### Table of maximum zone-centre phonon frequency without LO shift and minimum optical phonon frequency for crystals that contain tin

Calculations with PET-OMAD-S in UPET 0.3.1 gave the maximum zone-centre phonon frequency without LO shift and minimum optical phonon frequency of 8 crystals that contain tin. The table shows the results.

| crystal | max. phonon at Γ, no LO shift (cm⁻¹) | min. optical phonon at Γ (cm⁻¹) |
|---|---|---|
| SiGeSnN4 (I2_12_12_1) | 866 | 100.5 |
| Si2GeSnC2 (P3m1) | 777 | 78.9 |
| Ca2SiSnP4 (I-4) | 492 | 52.4 |
| MgSnAs2 (I-42d) | 280 | 56.5 |
| Cd2SnS3 (P-3m1) | 243 | 66.5 |
| Ge5Sn2S7 (C2/m) | 237 | -60.6 |
| AgAuPd6Sn4 (C2/m) | 187 | 29.4 |
| SrSn (Cmcm) | 151 | 54.3 |

- The minimum optical phonon frequency and the maximum zone-centre phonon frequency without LO shift tend to rise together. A higher minimum optical phonon frequency usually goes with a higher maximum zone-centre phonon frequency without LO shift.
- Cd2SnS3 and Ca2SiSnP4 go against this trend. Cd2SnS3 has the higher minimum optical phonon frequency of the two, 66.5 cm⁻¹ against 52.4 cm⁻¹. Yet its maximum zone-centre phonon frequency without LO shift is lower: 243 cm⁻¹ against 492 cm⁻¹.
- This is not the only exception. For SrSn and Ge5Sn2S7, the minimum optical phonon frequency is 54.3 cm⁻¹ and -60.6 cm⁻¹, so SrSn has the higher minimum optical phonon frequency. The maximum zone-centre phonon frequency without LO shift is 151 cm⁻¹ for SrSn and 237 cm⁻¹ for Ge5Sn2S7, so the maximum zone-centre phonon frequency without LO shift of SrSn is lower.
- Crystals that contain silicon number 3. On average their maximum zone-centre phonon frequency without LO shift is 712 cm⁻¹, against 220 cm⁻¹ for the others.

In the table, a negative frequency stands for an imaginary one. An imaginary frequency means the structure is not stable in this form.